Table 1 lists the ionisation energy, electron affinity and minimum direct gap of 7 films that contain phosphorus. I calculated all values with rSCAN in GPAW. Before these calculations, I had relaxed all structures with r2SCAN.

```
crystal         crystal structure                    film  ionisation energy (eV)  electron affinity (eV)  minimum direct gap (eV)
GaAlP2(11-20)                P3m1                   9.6 Å                     5.9                    3.93                    2.277
Al3As2P(110)                    –  12 Å, P at the surface                     5.7                    4.33                    1.911
GaP(110)              zinc blende                   9.7 Å                     5.7                    4.38                    1.918
AlGa3As3P(010)                 Cm                   9.9 Å                     5.5                    4.31                    1.458
In2AsP(11-20)                 R3m                   8.4 Å                     5.4                    4.01                    1.343
GaIn2P3(010)                 Imm2                  18.2 Å                     5.3                    3.96                    1.385
Al2PN(11-20)                 P3m1                   8.6 Å                     5.3                    3.76                    1.526
```

The calculated minimum direct gap is smallest for In2AsP(11-20), with 1.343 eV, and largest for GaAlP2(11-20), with 2.277 eV. The ionisation energy and the minimum direct gap broadly go together in this table. A higher ionisation energy usually comes with a larger minimum direct gap. This does not hold for In2AsP(11-20) and Al2PN(11-20). Although In2AsP(11-20) has the higher ionisation energy (5.4 eV against 5.3 eV), its minimum direct gap (1.343 eV) is smaller than that of Al2PN(11-20) (1.526 eV).